## Crystals of space group P-4m2: calculated net spin moment per atom, mean nearest-neighbour distance and formation energy

The table below contains 12 crystals of space group P-4m2, together with their net spin moment per atom, mean nearest-neighbour distance and formation energy as calculated in VASP 6.6.1 with PBEsol.

```
crystal      net moment per atom (μB)  mean nearest-neighbour distance (Å)  formation energy (eV/atom)
Hf2TiNbO8                         0.0                                2.009                      -3.187
HfV2GeO8                          0.2                                1.904                      -2.352
Li12ReMoN8                        0.0                                1.967                      -0.740
MgMn3Se4                          0.0                                2.482                      -0.537
Ca2MnFeSi2                        0.5                                2.547                      -0.416
TiTa3Co8                          0.2                                2.464                      -0.280
MnFeNi3Pt3                        1.2                                2.591                      -0.187
Mg2Co3Pt3C2                       0.3                                2.116                      -0.079
In2Co3Ni3C2                       0.0                                2.056                      -0.077
Mn2NiCuSb2                        1.4                                2.543                      -0.016
Mn3FeNi3Pt                        1.8                                2.515                       0.000
MnCo3Ni3Pt                        1.1                                2.483                       0.000
```

Among the crystals listed, 5 contain nickel. Their mean formation energy is -0.056 eV/atom, compared with -1.084 eV/atom for the rest. The net spin moment per atom broadly follows the formation energy: where the formation energy is higher, the net spin moment per atom is mostly larger too.

One exception concerns In2Co3Ni3C2 and Ca2MnFeSi2. The formation energy is higher for In2Co3Ni3C2 (-0.077 eV/atom) than for Ca2MnFeSi2 (-0.416 eV/atom), while the net spin moment per atom of In2Co3Ni3C2, at 0.0 μB, is smaller than that of Ca2MnFeSi2, at 0.5 μB. Similarly, MgMn3Se4 and HfV2GeO8 do not conform. The formation energy of MgMn3Se4, -0.537 eV/atom, is higher than the -2.352 eV/atom of HfV2GeO8. Even so, the net spin moment per atom of MgMn3Se4 (0.0 μB) is smaller than that of HfV2GeO8 (0.2 μB).